**Results for crystals that contain antimony: formation energy and volume per atom**

The table lists the formation energy and volume per atom of 10 crystals that contain antimony, which we calculate with PBEsol in the unnamed code. We take the mean atomic mass from the formula, not from the calculations.

```
crystal                formation energy (eV/atom)  volume per atom (Å³)  mean atomic mass (u)
In2AuSb3 (Cc)                                0.05                 32.55                   132
MgSiSb2 (I-42d)                             -0.02                 29.86                    74
In5Sb2P3 (R3m)                              -0.10                 28.89                    91
Na2SrCdSb2 (Pmc2_1)                         -0.62                 28.74                    82
GaInSbP (Cm)                                -0.11                 26.91                    84
AlGa4SbAs4 (Cm)                             -0.28                 23.81                    73
Al4SbAs2P (Cmmm)                            -0.19                 18.70                    51
ScNiSb (half-Heusler)                       -0.95                 18.28                    75
Ti2CoCuSb2 (R3m)                            -0.36                 17.15                    77
LiSbO3 (R-3)                                -1.72                 11.40                    35
```

Of all entries, In2AuSb3 shows the largest volume per atom (32.55 Å³) and LiSbO3 the smallest volume per atom (11.40 Å³). In most cases, a higher formation energy goes with a larger volume per atom. Al4SbAs2P and Na2SrCdSb2 go against this tendency: Al4SbAs2P has the higher formation energy (-0.19 eV/atom against -0.62 eV/atom), yet its volume per atom is smaller, 18.70 Å³ against 28.74 Å³. The mean volume per atom comes to 29.45 Å³ for the 3 crystals that contain indium and to 21.13 Å³ for the others.

Calculations of this kind do not show whether all of these crystals can be made, and some exist only on paper.